### Reading a table of surface energy and mean nearest-neighbour distance for films that contain silicon

We calculated the surface energy and mean nearest-neighbour distance of 12 films that contain silicon with PET-OMat-S, running the calculations in UPET. The table gathers the results.

| crystal | crystal structure | film | surface energy (J/m²) | mean nearest-neighbour distance (Å) |
|---|---|---|---|---|
| Mg2Si(311) | antifluorite | 22.9 Å | 1.110 | 2.6920 |
| CaGa3Si(100) | I4mm | 9.0 Å | 0.464 | 2.6778 |
| CaSi(100) | Cmcm | 4.5 Å | 0.785 | 2.6527 |
| WSiGe(110) | I4mm | 11.6 Å | 1.704 | 2.5809 |
| TiTaSiGe(100) | Pmn2_1 | 7.0 Å | 1.595 | 2.5273 |
| TiTaSi2(010) | Pmc2_1 | 10.0 Å | 2.446 | 2.4807 |
| TiNbSi4(010) | Amm2 | 3.6 Å | 1.960 | 2.4762 |
| Pt2Si3(11-20) | P6_3/mmc | 7.9 Å | 1.125 | 2.4084 |
| NiPdSiGe(010) | P2_1/m | 5.1 Å | 1.175 | 2.3115 |
| CoNi2Si6(10-10) | P-3m1 | 13.2 Å | 1.471 | 2.2972 |
| SiSe2(110) | I-42d | 10.0 Å | 0.443 | 2.2467 |
| SiSnC2(110) | I-42d | 8.4 Å | 2.232 | 1.9263 |

Start by finding the ends of the range. Mg2Si(311) has the largest mean nearest-neighbour distance in the table, 2.6920 Å, and SiSnC2(110) has the smallest mean nearest-neighbour distance, 1.9263 Å. If you look for a link between surface energy and mean nearest-neighbour distance here, you will not find a clear one.